Calculated values of change in volume per atom and distance to the site's neighbours for point defects in crystals that contain aluminium

Using LDA in VASP 6.6.1, we calculated the change in volume per atom and distance to the site's neighbours of 12 point defects in crystals that contain aluminium, which the table below summarizes.

| crystal | crystal structure | defect | change in volume (%) | mean distance to neighbours (Å) |
|---|---|---|---|---|
| ScAlO3 | R3c | Ga-doped, cell of 40 atoms | 1.2 | 1.968 |
| TiAl2 | I4_1/amd | Fe-doped, cell of 24 atoms | -1.9 | 2.711 |
| Al4AsP3 | Pm | 6.25% Zn | -0.4 | 2.358 |
| AlGaBiSb | R3m | Ge-doped, cell of 28 atoms | -2.2 | 2.456 |
| CsAlO2 | Fd-3m | N-doped, cell of 32 atoms | 0.9 | 1.821 |
| GaAlSb2 | P3m1 | 11.1% Si | 0.2 | 2.627 |
| Al4CuRu | R-3m | Ge-doped, cell of 24 atoms | -0.7 | 2.407 |
| Al5GaN6 | Cm | 10% Sn | 4.3 | 2.124 |
| Sc7AlN8 | Cmmm | Mg-doped, cell of 32 atoms | -0.2 | 2.264 |
| AlGa2AsP2 | P3m1 | 25% Sn | 5.6 | 2.625 |
| AlBAs2 | R3m | C-doped, cell of 28 atoms | -5.0 | 1.570 |
| AlGa4P5 | R3m | 20% Si | 1.6 | 2.409 |

The distance to the site's neighbours is largest for Fe-doped TiAl2 (2.711 Å) and smallest for C-doped AlBAs2 (1.570 Å). Across these crystals, the distance to the site's neighbours does not follow the change in volume per atom in any clear way.